### Crystals of space group P3m1: density of states near the Fermi level, formation energy and lattice parameter a

Listed here are 7 crystals of space group P3m1 together with their density of states near the Fermi level, formation energy and lattice parameter a. The values were computed with PBE+D3(BJ) in GPAW.

| crystal | DOS within 0.2 eV of the Fermi level (states/eV per atom) | formation energy (eV/atom) | a (Å) |
|---|---|---|---|
| GaAgSb2Se5 | 0.222 | -0.28 | 3.9447 |
| GaIn2S4 | 0.425 | -0.60 | 3.9210 |
| GaIn2Te4 | 0.470 | -0.20 | 4.3211 |
| TaNbSeS3 | 0.822 | -1.10 | 3.3320 |
| NbSn2Te3Se3 | 0.597 | -0.30 | 3.7813 |
| TaSbS4 | 0.549 | -0.65 | 3.4937 |
| TiWSeS3 | 0.278 | -1.02 | 3.2555 |

As a tendency, the crystals whose lattice parameter a is larger also show a higher formation energy. Compared with NbSn2Te3Se3, GaIn2S4 has a larger lattice parameter a, 3.9210 Å against 3.7813 Å. Its formation energy, however, is lower: -0.60 eV/atom against -0.30 eV/atom. Averaged over the 3 crystals that contain gallium, the lattice parameter a is 4.0623 Å, against 3.4656 Å for the remaining crystals.